For 12 films with (0001) faces, the ionisation energy, electron affinity, band gap and mean nearest-neighbour distance were calculated with PBEsol in VASP 6.6.1 and are given in the table.

```
crystal,crystal structure,film,ionisation energy (eV),electron affinity (eV),band gap (eV),mean nearest-neighbour distance (Å)
CaZn2Sb2(0001),–,"8 Å, Zn at the surface",5.1,4.80,0.28,2.813
Na3P(0001),P6_3/mmc,17.5 Å,2.7,2.19,0.48,2.873
Na3Sb(0001),P6_3/mmc,9.5 Å,2.9,2.26,0.60,3.082
Gd2SeO2(0001),–,"12 Å, Se at the surface",6.3,5.51,0.75,2.458
AlCoO3(0001),R-3,12.9 Å,5.9,5.10,0.77,1.830
YbMg2Sb2(0001),P-3m1,14.8 Å,3.8,2.82,1.01,2.873
CaMg2Sb2(0001),P-3m1,14.9 Å,3.9,2.80,1.11,2.882
Sc2Al8O15(0001),–,"11 Å, Sc at the surface",3.0,1.03,2.00,1.851
Y2O3(0001),R-3c,10.0 Å,3.6,1.14,2.46,2.157
LiNbO3(0001),R-3,9.4 Å,6.8,2.75,4.03,1.915
Sc2O3(0001),R-3c,9.4 Å,8.1,3.97,4.12,2.022
CO2(0001),–,"8 Å, O at the surface",9.2,3.93,5.29,1.334
```

The values of ionisation energy span from 9.2 eV for CO2(0001) down to 2.7 eV for Na3P(0001). The ionisation energy and the electron affinity tend to rise together across the table. LiNbO3(0001) and CaZn2Sb2(0001) are one exception to this tendency: LiNbO3(0001) has the higher ionisation energy (6.8 eV against 5.1 eV), yet its electron affinity is smaller (2.75 eV against 4.80 eV). The mean ionisation energy is 6.1 eV for the 7 crystals that contain oxygen and 3.7 eV for the others.